The table lists 9 films that contain oxygen with their electron affinity, mean nearest-neighbour distance, minimum direct gap and surface energy. Every value comes from my PBE calculations in CP2K 2026.2.

```
crystal          crystal structure    film  electron affinity (eV)  mean nearest-neighbour distance (Å)  minimum direct gap (eV)  surface energy (J/m²)
LaAgO2(11-20)                 R-3m   5.8 Å                   1.847                                2.124                     2.19                    0.7
PbCO3(010)                    Pnma   7.9 Å                   3.316                                1.537                     3.48                    0.4
TiO2(010)                     Pnma   5.6 Å                   4.557                                1.822                     3.40                    0.2
SiGeO4(010)               P2_12_12   9.4 Å                   4.430                                1.735                     2.99                    1.0
In2O3(0001)                   R-3c   9.7 Å                   5.267                                2.116                     1.26                    1.1
AlInCdO4(11-20)                R3m   5.0 Å                   4.753                                1.961                     0.88                    0.9
Bi2SeO2(101)                I4/mmm   7.5 Å                   3.282                                2.356                     1.78                    0.4
ZnO(001)                 rock salt  10.7 Å                   4.590                                2.158                     1.91                    0.6
ScTaO4(001)                   P2/c   7.7 Å                   3.465                                1.923                     3.07                    1.4
```

PbCO3(010) comes out on top in minimum direct gap at 3.48 eV, while AlInCdO4(11-20) sits at the bottom with 0.88 eV. As far as I can see, mean nearest-neighbour distance tends to drop as minimum direct gap rises in this set. One case that goes against this is ZnO(001) and AlInCdO4(11-20): ZnO(001) has the larger minimum direct gap of the two (1.91 eV against 0.88 eV), yet its mean nearest-neighbour distance of 2.158 Å is larger than the 1.961 Å of AlInCdO4(11-20).